Mean nearest-neighbour distance, density of states near the Fermi level and formation energy of crystals of space group P4/mmm: calculated values

The table lists 16 crystals of space group P4/mmm together with their mean nearest-neighbour distance, density of states near the Fermi level and formation energy. All values were calculated with PBE in VASP.

| crystal | mean nearest-neighbour distance (Å) | DOS within 0.2 eV of the Fermi level (states/eV per atom) | formation energy (eV/atom) |
|---|---|---|---|
| Sc2AlGaAs4 | 2.689 | 0.346 | -0.665 |
| Hf3TiC4 | 2.243 | 0.143 | -0.941 |
| Mn3Zn2Ga | 2.639 | 0.675 | -0.022 |
| Mn5Co3Pt2 | 2.543 | 0.854 | -0.141 |
| TaPb2SbO6 | 2.219 | 0.185 | -1.608 |
| HfTi2PbS6 | 2.540 | 0.575 | -0.723 |
| Ti2Co5NiW2 | 2.542 | 0.956 | -0.072 |
| KScFe2O4 | 2.092 | 0.426 | -1.827 |
| Sr2TiBiSe6 | 2.770 | 0.475 | -0.888 |
| GaInS2 | 2.742 | 0.390 | -0.374 |
| NaNb2AlO6 | 2.156 | 0.175 | -2.195 |
| InPt6Sb | 2.872 | 0.372 | -0.291 |
| La2CuSi | 3.184 | 0.767 | -0.336 |
| RuPbSO2 | 2.243 | 0.707 | -0.575 |
| K2FeAgH6 | 1.937 | 0.470 | 0.034 |
| Cu3Os | 2.586 | 0.762 | 0.257 |

The formation energy and the density of states near the Fermi level go roughly hand in hand here. A higher formation energy generally comes with a higher density of states near the Fermi level. InPt6Sb and HfTi2PbS6 run against this tendency. Although InPt6Sb has the higher formation energy (-0.291 eV/atom, compared with -0.723 eV/atom for HfTi2PbS6), its density of states near the Fermi level of 0.372 states/eV per atom is lower than the 0.575 states/eV per atom of HfTi2PbS6. The calculations describe the crystals, but not whether they can be made. Some of these crystals have never existed outside of calculations.